The table below lists the gap between filled and empty levels and defect formation energy of 18 point defects in crystals that contain hafnium, all calculated with r2SCAN+D3(BJ) in VASP.

```
crystal	crystal structure	defect	gap between filled and empty levels (eV)	defect formation energy (eV)
HfPtSe2S2	Pm	Hf vacancy, cell of 23 atoms	0.000	8.2
Hf4TeSe7	Pm	Hf vacancy (site 4 of 4), cell of 23 atoms	0.000	7.1
Hf2SnS6	P-3m1	Sn-on-S antisite (site 3 of 3), cell of 36 atoms	0.000	4.7
HfSnS4	P-3m1	Sn vacancy, cell of 23 atoms	1.229	3.8
HfSnSeS3	P3m1	S-on-Sn antisite, cell of 24 atoms	0.821	3.2
HfSnSe4	P-3m1	Sn vacancy, cell of 23 atoms	0.639	3.1
HfSnSe3S	P3m1	Se-on-Sn antisite, cell of 24 atoms	0.663	2.2
HfPtSnSe6	P3m1	Sn-on-Se antisite (site 5 of 6), cell of 36 atoms	0.000	1.7
HfTe5	Cmcm	Hf vacancy, cell of 35 atoms	0.000	1.6
Hf2Se3S	P3m1	Se-on-S antisite, cell of 24 atoms	0.733	0.5
Hf2SnSe3S3	P3m1	Se-on-S antisite (site 1 of 3), cell of 63 atoms	0.552	0.5
Hf3Se5S	P3m1	Se-on-S antisite, cell of 36 atoms	0.751	0.5
ZrHf3S8	C2/m	Zr-on-Hf antisite (site 1 of 2), cell of 24 atoms	1.197	0.1
ZrHfSe2S2	P-3m1	S-on-Se antisite, cell of 24 atoms	0.692	-0.5
ZrHf2Se2S4	C2/m	Hf interstitial, cell of 28 atoms	0.000	-1.3
Hf2Pt2SeS7	Cm	Hf interstitial, cell of 25 atoms	0.389	-2.5
Hf2PtS6	P-3m1	Hf-on-Pt antisite, cell of 36 atoms	1.080	-3.2
HfSn2SeS5	P3m1	Hf-on-Sn antisite (next to 6 S), cell of 36 atoms	0.573	-3.4
```

The Hf vacancy in HfPtSe2S2 tops the list for defect formation energy with 8.2 eV, while the Hf-on-Sn antisite in HfSn2SeS5 comes last with -3.4 eV. As for defect formation energy and gap between filled and empty levels, the table gives no sign that one tracks the other. Only neutral defects are considered, and the energies count atoms as exchanged with the pure elements.